# Calculated maximum zone-centre phonon frequency without LO shift and formation energy of crystals that contain vanadium

We calculated the maximum zone-centre phonon frequency without LO shift and formation energy of 7 crystals that contain vanadium with r2SCAN in VASP. The results are collected in the table.

```
crystal                   max. phonon at Γ, no LO shift (cm⁻¹)  formation energy (eV/atom)
VH (rock salt)                                            1059                       -0.19
V2Al (I4/mmm)                                              356                       -0.23
VAl3 (I4/mmm)                                              401                       -0.35
HfV3C4 (Pm-3m)                                             801                       -0.59
VN (zinc blende)                                           532                       -1.03
TiVO3 (cubic perovskite)                                   658                       -2.32
Sr2VO4 (I4/mmm)                                            574                       -3.08
```

A plot of the formation energy against the maximum zone-centre phonon frequency without LO shift would show no clear trend for this set.